## Films with (100) faces and their computed surface energy and minimum direct gap

The table below lists surface energy and minimum direct gap for 6 films with (100) faces, all calculated with PBE in VASP.

| crystal | crystal structure | film | surface energy (J/m²) | minimum direct gap (eV) |
|---|---|---|---|---|
| Si3Pb2C5(100) | C2 | 7.5 Å | 1.20 | 0.49 |
| InAuAsCl(100) | Pmn2_1 | 8.1 Å | -0.01 | 0.79 |
| AlGa2SbAs2(100) | I-4m2 | 4.2 Å | 0.44 | 1.03 |
| Sc3GaN4(100) | I4/mmm | 4.5 Å | 0.93 | 1.31 |
| Al3AsN2(100) | Imm2 | 8.2 Å | 0.88 | 1.58 |
| Sr2TiSnO6(100) | P4/mbm | 11.3 Å | 0.89 | 2.30 |

For the minimum direct gap, the extremes are Sr2TiSnO6(100) (2.30 eV) and Si3Pb2C5(100) (0.49 eV). For these crystals, the minimum direct gap does not follow the surface energy in any consistent way.